The table lists the mean nearest-neighbour distance and surface energy of 7 films that contain lead, calculated with PET-OMAD-S in UPET.

```json
[
  {"crystal": "Sc2ZnPb(110)", "crystal structure": "P4/mmm", "film": "7.4 Å", "mean nearest-neighbour distance (Å)": 2.9043, "surface energy (J/m²)": 0.9},
  {"crystal": "SiGe2Pb(010)", "crystal structure": "Cm", "film": "10.5 Å", "mean nearest-neighbour distance (Å)": 2.4867, "surface energy (J/m²)": 0.8},
  {"crystal": "Pb2TeSe(010)", "crystal structure": "C2/m", "film": "11.1 Å", "mean nearest-neighbour distance (Å)": 2.9825, "surface energy (J/m²)": 0.4},
  {"crystal": "YPbPSe(110)", "crystal structure": "P4/mmm", "film": "8.9 Å", "mean nearest-neighbour distance (Å)": 2.8224, "surface energy (J/m²)": 0.4},
  {"crystal": "SnPb5Se6(010)", "crystal structure": "C2/m", "film": "19.3 Å", "mean nearest-neighbour distance (Å)": 2.9286, "surface energy (J/m²)": 0.4},
  {"crystal": "Pb3Te2Se(001)", "crystal structure": "Immm", "film": "13.4 Å", "mean nearest-neighbour distance (Å)": 3.0158, "surface energy (J/m²)": 0.3},
  {"crystal": "SnPbTe2(110)", "crystal structure": "P4/mmm", "film": "19.4 Å", "mean nearest-neighbour distance (Å)": 3.0463, "surface energy (J/m²)": 0.2}
]
```

The mean nearest-neighbour distance ranges from 2.4867 Å for SiGe2Pb(010) to 3.0463 Å for SnPbTe2(110). There is a tendency for the surface energy to be lower in crystals whose mean nearest-neighbour distance is larger. This does not hold for Sc2ZnPb(110) and SiGe2Pb(010): Sc2ZnPb(110) has the larger mean nearest-neighbour distance of the two, 2.9043 Å compared with 2.4867 Å, while its surface energy of 0.9 J/m² is higher than the 0.8 J/m² of SiGe2Pb(010).